The table below lists the change in volume per atom and distance to the site's neighbours of 9 phosphorus-doped crystals that contain sulfur. All values were calculated with PET-MAD-S 1.6 in UPET 0.3.1.

```
crystal     crystal structure                     defect  change in volume (%)  mean distance to neighbours (Å)
Ir3S8                     R-3  P-doped, cell of 33 atoms                 -0.62                            2.311
CdHgTeS                   R3m  P-doped, cell of 28 atoms                 -0.36                            2.485
Pb3SeS2                I4/mmm  P-doped, cell of 30 atoms                 -0.23                            2.923
Sn2Pb3S5                 C2/m  P-doped, cell of 30 atoms                 -0.19                            2.876
Cd2SeS                  P-4m2  P-doped, cell of 32 atoms                  0.31                            2.485
CdS               zinc blende  P-doped, cell of 32 atoms                  0.36                            2.476
Zn3BeS4                  P3m1  P-doped, cell of 32 atoms                  0.36                            2.215
Na4CaCS                 P-6m2  P-doped, cell of 28 atoms                  1.11                            2.863
TiSn3Se2S6                 Cm  P-doped, cell of 24 atoms                  3.89                            2.521
```

The largest distance to the site's neighbours in the table belongs to P-doped Pb3SeS2, with 2.923 Å, and the smallest distance to the site's neighbours to P-doped Zn3BeS4, with 2.215 Å. No clear trend links the distance to the site's neighbours to the change in volume per atom in this table.